Calculated density of states near the Fermi level and work function of films that contain germanium

Each row is one of 7 films that contain germanium. The columns give the density of states near the Fermi level and work function. These were calculated in VASP with optB86b-vdW. Relaxation of the structures was done earlier, with PBE.

| crystal | crystal structure | film | DOS within 0.2 eV of the Fermi level (states/eV per atom) | work function (eV) |
|---|---|---|---|---|
| CaSiGe(11-20) | R3m | 11.8 Å | 0.22 | 3.285 |
| NiRuSiGe(001) | P2_1/m | 19.4 Å | 0.39 | 4.664 |
| WGe2(100) | I4/mmm | 5.0 Å | 0.51 | 4.854 |
| GeSn(010) | Fmmm | 10.9 Å | 0.52 | 4.351 |
| TiTaSi2Ge2(100) | C2 | 8.6 Å | 0.57 | 4.510 |
| Ni2SiGe(010) | P2_1/m | 3.4 Å | 0.63 | 4.670 |
| TiTaNbGe6(001) | – | 14 Å, Ti at the surface | 0.69 | 4.325 |

Knowing the density of states near the Fermi level does not help to predict the work function in this set. The density of states near the Fermi level ranges from 0.22 states/eV per atom for CaSiGe(11-20) to 0.69 states/eV per atom for TiTaNbGe6(001).